For 7 crystals that contain silicon, the minimum direct gaps were calculated with HSE06 in VASP 6.6.1. The results are given in the following table. The crystal structures used here had previously been relaxed with PBE. It should be kept in mind that the mean atomic mass follows from the composition and was not calculated.

```
crystal,structure,mean atomic mass (u),minimum direct gap (eV)
Si5Ge3,P3m1,44.79,1.0
MoSi2,P6_422,50.71,1.1
OsSi,P2_13,109.16,1.2
HfSiGe4N8,C2/m,43.51,2.2
Mg2SiO4,P-3m1,20.10,4.6
ZrSiO4,I4_1/a,30.55,6.0
TiSi3O8,C2,21.68,6.2
```

The data indicate that minimum direct gap and mean atomic mass tend to move in opposite directions. A larger minimum direct gap is mostly accompanied by a lower mean atomic mass. One exception is OsSi, compared with Si5Ge3. Although the minimum direct gap of OsSi is larger (1.2 eV against 1.0 eV), its mean atomic mass (109.16 u) is higher than that of Si5Ge3 (44.79 u). The minimum direct gap ranges from 1.0 eV for Si5Ge3 to 6.2 eV for TiSi3O8.